Results for crystals that contain silicon: densities of states near the Fermi level

The values of densities of states near the Fermi level shown here for 16 crystals that contain silicon were obtained from calculations with PBE, run in SIESTA 5.4.2. The geometries of the crystals come from an earlier relaxation with PBEsol. The mean atomic mass in the table comes from the formula of each crystal rather than from the calculations.

| crystal | structure | DOS within 0.2 eV of the Fermi level (states/eV per atom) | mean atomic mass (u) |
|---|---|---|---|
| NiIr2SiGe2 | P3m1 | 0.55 | 102.75 |
| PdPt3Si4 | Amm2 | 0.15 | 100.50 |
| NiPtSi2 | Pmn2_1 | 0.28 | 77.49 |
| Ti2Ta3Si2C3 | R3m | 0.57 | 73.08 |
| Ta2Co3Si4 | P-3m1 | 0.44 | 72.34 |
| NbAgSi2 | P4/nmm | 0.21 | 64.24 |
| Zr2ZnCuSi4 | P-4m2 | 0.15 | 52.96 |
| Mn2SiGe | P2_1 | 0.70 | 52.65 |
| Ni5Si3Ge2 | P4/mmm | 0.34 | 52.30 |
| CoPdRuSi6 | P3m1 | 0.34 | 48.33 |
| NiAgSi4 | P4/mmm | 0.37 | 46.48 |
| ZrVSi4 | F222 | 0.30 | 42.42 |
| VFeSi2 | P2_1 | 0.82 | 40.74 |
| Li4InAgSi2 | R-3m | 0.31 | 38.33 |
| TiSi | Cmmm | 0.56 | 37.98 |
| Si4C | C2/m | 0.10 | 24.87 |

Within this set, there is no evident tendency linking density of states near the Fermi level with mean atomic mass. NiIr2SiGe2 and TiSi have nearly the same density of states near the Fermi level (0.55 states/eV per atom and 0.56 states/eV per atom), yet their mean atomic masses differ clearly: 102.75 u and 37.98 u. The density of states near the Fermi level ranges from 0.10 states/eV per atom for Si4C to 0.82 states/eV per atom for VFeSi2.